Calculated lattice parameter c, density of states near the Fermi level and volume per atom of crystals of space group P4/nmm

Please find below the lattice parameter c, density of states near the Fermi level and volume per atom of 6 crystals of space group P4/nmm, which I calculated with BEEF-vdW in VASP 6.6.1.

```
crystal   c (Å)  DOS within 0.2 eV of the Fermi level (states/eV per atom)  volume per atom (Å³)
TiTa     6.4774                                                       1.92                 17.78
LaMnGe   7.5937                                                       0.86                 21.62
TaWGe    7.0190                                                       0.69                 16.70
TaVGe    7.1044                                                       0.62                 15.43
NiPtGe   6.2634                                                       0.19                 14.17
NiPdGe   6.3443                                                       0.19                 14.13
```

There is a general tendency for the density of states near the Fermi level to be higher where the volume per atom is larger. An exception can be seen in LaMnGe, whose volume per atom (21.62 Å³) is larger than that of TiTa (17.78 Å³), while its density of states near the Fermi level (0.86 states/eV per atom) is lower than that of TiTa (1.92 states/eV per atom). The mean density of states near the Fermi level is 1.08 states/eV per atom for the 3 crystals that contain tantalum, against 0.41 states/eV per atom for the rest.